**Worked example: formation energy, mean nearest-neighbour distance, density and minimum direct gap of crystals of space group P6_3 that contain oxygen**

The formation energy, mean nearest-neighbour distance, density and minimum direct gap of 8 crystals of space group P6_3 that contain oxygen appear in the table that follows. They come from calculations with PBE, carried out in VASP.

```
crystal,formation energy (eV/atom),mean nearest-neighbour distance (Å),density (g/cm³),minimum direct gap (eV)
CsAlSiO4,-2.7845,1.87,3.6,4.687
RbAlSiO4,-2.7934,1.86,3.1,4.588
KAlSiO4,-2.7999,1.85,2.5,4.577
RbScSiO4,-2.8957,1.90,2.9,4.335
AlTlSiO4,-2.5082,1.86,4.9,4.314
SiGeO4,-2.1818,1.64,2.7,4.277
RbGaSiO4,-2.3359,1.87,3.6,3.951
GaI3O9,-0.6428,1.85,4.9,3.353
```

As a general tendency, where the formation energy is higher, the minimum direct gap is smaller. Compare CsAlSiO4 with RbScSiO4. The formation energy of CsAlSiO4 is higher (-2.7845 eV/atom against -2.8957 eV/atom), while its minimum direct gap is larger (4.687 eV against 4.335 eV). No crystal in the table exceeds the minimum direct gap of CsAlSiO4, which is 4.687 eV, and none falls below that of GaI3O9, which is 3.353 eV. The series KAlSiO4 4.577 eV, RbAlSiO4 4.588 eV, CsAlSiO4 4.687 eV shows the minimum direct gap growing steadily as one element is replaced by the next one down its group.